### Calculated mean nearest-neighbour distance and band gap for crystals of space group P6_3/mmc that contain sulfur

This table gives computed mean nearest-neighbour distance and band gap for 6 crystals of space group P6_3/mmc that contain sulfur. The calculations used vdW-DF-C09 as implemented in SIESTA. The mean atomic mass is not a computed result. It follows directly from the chemical formula.

\begin{tabular}{lrrr}
\hline
crystal & mean nearest-neighbour distance (Å) & band gap (eV) & mean atomic mass (u) \\
\hline
HfS2 & 2.556 & 0.0 & 80.9 \\
InS & 2.548 & 0.7 & 73.4 \\
GaS & 2.359 & 1.5 & 50.9 \\
AlCuS2 & 2.217 & 1.4 & 38.7 \\
WS2 & 2.416 & 0.8 & 82.7 \\
TaS2 & 2.470 & 0.0 & 81.7 \\
\hline
\end{tabular}

We observe an inverse trend between the band gap and the mean nearest-neighbour distance. Exceptions may occur. The trend does not hold for InS and TaS2. InS has a band gap of 0.7 eV, which is larger than the 0.0 eV of TaS2. Its mean nearest-neighbour distance of 2.548 Å is still larger than the 2.470 Å of TaS2.